We calculated the band gap, maximum zone-centre phonon frequency without LO shift and minimum optical phonon frequency of 6 crystals of space group I-4 that contain arsenic with r2SCAN in the unnamed code, and the table collects the results.

| crystal | band gap (eV) | max. phonon at Γ, no LO shift (cm⁻¹) | min. optical phonon at Γ (cm⁻¹) |
|---|---|---|---|
| Al5AsN4 | 2.379 | 674 | 208.6 |
| Ga5AsP4 | 1.806 | 389 | 110.6 |
| MgBeSi2As4 | 1.476 | 476 | 99.5 |
| In5AsP4 | 0.835 | 338 | 71.1 |
| ZnCdSi2As4 | 1.297 | 394 | 63.4 |
| MgCdPb2As4 | 0.000 | 287 | 43.4 |

A larger band gap tends to go with a higher minimum optical phonon frequency in this table. For ZnCdSi2As4 and In5AsP4, the band gap is 1.297 eV and 0.835 eV, and the minimum optical phonon frequency is 63.4 cm⁻¹ and 71.1 cm⁻¹. Here the crystal with the larger band gap has the lower minimum optical phonon frequency, against the tendency.